# Distance to the site's neighbours and substitution energy of gold-doped crystals

This record gives calculated distance to the site's neighbours and substitution energy for 7 gold-doped crystals. The calculations were run in UPET 0.3.1 with PET-OMat-S.

```
crystal     crystal structure                                                             defect  mean distance to neighbours (Å)  substitution energy (eV)
PtSi                     Pnma                                         Au-doped, cell of 32 atoms                           2.7378                      1.80
Al2CuPt                  P4mm                                         Au-doped, cell of 32 atoms                           2.7712                      1.05
ZnCdSi2As4                I-4                                         Au-doped, cell of 64 atoms                           2.5519                      0.80
AlPt3                  I4/mcm                                         Au-doped, cell of 32 atoms                           2.8083                      0.55
Ti2Pd                  I4/mmm                                         Au-doped, cell of 27 atoms                           2.7783                      0.37
HfNi5                   F-43m                                         Au-doped, cell of 24 atoms                           2.8364                     −0.53
Al2CoAg                P4/mmm  Au-doped, −3% biaxial strain in the (001) plane, cell of 32 atoms                           2.8495                     −0.54
```

The upper end of the substitution energy range was 1.80 eV, for Au-doped PtSi. The lower end was −0.54 eV, for Au-doped Al2CoAg. Crystals with a larger distance to the site's neighbours generally had a lower substitution energy. Au-doped PtSi and Au-doped ZnCdSi2As4 went against this trend. Au-doped PtSi had the larger distance to the site's neighbours of the two (2.7378 Å against 2.5519 Å), yet its substitution energy was higher: 1.80 eV against 0.80 eV. The 3 crystals that contain platinum had a mean substitution energy of 1.13 eV, the others one of 0.02 eV.